### Table of elastic constant C12 and longitudinal speed of sound for crystals with the zinc-blende structure

We ran MACE-MPA-0 calculations in MACE for 15 crystals with the zinc-blende structure. The table shows the resulting elastic constant C12 and longitudinal speed of sound.

```
crystal	C12 (GPa)	longitudinal speed of sound (km/s)
HgSe	35.49	2.78
HgTe	32.47	2.80
CdTe	28.63	3.00
HgO	80.74	3.04
CuBr	33.60	3.29
InSb	34.06	3.40
GeSn	43.33	3.73
MgTe	31.48	3.74
InAs	44.92	3.88
ZnSe	47.25	4.29
BSb	109.72	6.10
GeC	130.78	7.66
MgO	96.89	8.14
BP	117.43	9.61
AlN	160.43	10.66
```

The highest elastic constant C12 in the table belongs to AlN, at 160.43 GPa. The lowest belongs to CdTe, at 28.63 GPa. A higher longitudinal speed of sound mostly goes with a higher elastic constant C12 here. The tendency does not hold for MgTe compared with HgSe. MgTe has the higher longitudinal speed of sound, 3.74 km/s against 2.78 km/s. Its elastic constant C12 of 31.48 GPa is still lower than the 35.49 GPa of HgSe. The mean elastic constant C12 is 30.86 GPa for the 3 crystals that contain tellurium. It is 77.89 GPa for all other entries.